The minimum direct gaps of crystals that contain tin

Collected here are the minimum direct gaps of 11 crystals that contain tin, as obtained from AM05 calculations in Quantum ESPRESSO 7.5. Relaxed structures were taken from a prior step with PBE. Derived from the formula alone, the mean atomic mass is not a calculated result.

| crystal | minimum direct gap (eV) | mean atomic mass (u) |
|---|---|---|
| SiSn3O8 (Cmmm) | 0.9 | 43 |
| BaTi2SnO6 (Pmm2) | 2.2 | 45 |
| SnSiO4 (R-3m) | 1.7 | 35 |
| SrCaSn2O6 (P4/mmm) | 1.9 | 46 |
| HfCd4SnO8 (P2/m) | 0.8 | 62 |
| ZrHfNi2Sn2 (R3m) | 0.9 | 104 |
| Rb4SnO4 (P-1) | 2.3 | 58 |
| HfZn4SnO8 (P2/m) | 1.5 | 49 |
| Ba3ZrSn2O9 (Cmmm) | 2.0 | 59 |
| SiGeSn2O8 (I-4) | 1.2 | 39 |
| Ba2ZrSnO6 (Fm-3m) | 3.7 | 58 |

The minimum direct gap spans from 0.8 eV for HfCd4SnO8 up to 3.7 eV for Ba2ZrSnO6. Here, minimum direct gap and mean atomic mass vary without any clear connection between them. The 3 crystals that contain barium have a mean minimum direct gap of 2.6 eV, the others one of 1.4 eV.